# Computed values for films with (100) faces: band gap, ionisation energy and electron affinity

This table collects the calculated band gap, ionisation energy and electron affinity of 10 films with (100) faces. All values come from PBE0@PBE calculations carried out in GPAW 26.7.0. The structures used had previously been relaxed with PBEsol.

```
crystal         crystal structure             film  band gap (eV)  ionisation energy (eV)  electron affinity (eV)
ZrO2(100)                  P2_1/c           15.2 Å          6.078                     8.8                   2.736
HfMoO5(100)                Pmn2_1            5.7 Å          4.907                     8.5                   3.570
LiSbBr2F2(100)             Pmn2_1            3.9 Å          4.841                     7.9                   3.011
GaAl3N4(100)               Pmn2_1            6.3 Å          4.531                     7.1                   2.614
BaLiTeF(100)               P4/nmm            4.5 Å          3.645                     5.7                   2.047
Al4N3F3(100)                   C2            8.1 Å          3.529                     6.1                   2.562
Cd4HgTe5(100)                 I-4            5.1 Å          3.060                     6.2                   3.129
Al2GaP2N(100)                Imm2            7.2 Å          2.240                     6.1                   3.870
Si2Ge3Sn(100)               I-4m2  8.1 Å, H-capped          2.164                     5.0                   2.883
Al2InAsP2(100)               Imm2            6.0 Å          1.798                     6.2                   4.385
```

There is a general tendency for a higher ionisation energy to be accompanied by a larger band gap. The tendency does not hold for Al2InAsP2(100) and BaLiTeF(100). Here the crystal with the higher ionisation energy, Al2InAsP2(100) (6.2 eV against 5.7 eV), has the smaller band gap (1.798 eV against 3.645 eV). Compare Al4N3F3(100) and Al2InAsP2(100): the ionisation energy differs little (6.1 eV against 6.2 eV), while the band gap differs markedly (3.529 eV against 1.798 eV).